# A table of Fermi velocity, density of states near the Fermi level and lattice parameter a for crystals of the CsCl type

Using the unnamed code at the PBEsol level, the Fermi velocity, density of states near the Fermi level and lattice parameter a were worked out for 9 crystals of the CsCl type, as the table shows.

| crystal | mean Fermi velocity (×10⁵ m/s) | DOS within 0.2 eV of the Fermi level (states/eV per atom) | a (Å) |
|---|---|---|---|
| AuSn | 12.5 | 0.4 | 3.483 |
| TlBi | 10.8 | 0.6 | 3.891 |
| SnSe | 7.7 | 0.5 | 3.600 |
| GdCu | 4.4 | 0.9 | 3.444 |
| BaLi | 4.0 | 1.3 | 4.342 |
| MgMo | 3.8 | 1.5 | 3.208 |
| TiCo | 3.3 | 1.0 | 2.942 |
| CuIr | 3.1 | 1.7 | 2.938 |
| MnW | 2.9 | 1.5 | 2.969 |

Crystals with a higher Fermi velocity mostly had a lower density of states near the Fermi level. The tendency did not hold for TlBi and SnSe. Although TlBi had the higher Fermi velocity, 10.8 ×10⁵ m/s against 7.7 ×10⁵ m/s, its density of states near the Fermi level was higher (0.6 states/eV per atom against 0.5 states/eV per atom). No crystal in the table exceeded the density of states near the Fermi level of CuIr, which came to 1.7 states/eV per atom, and none fell below the 0.4 states/eV per atom of AuSn.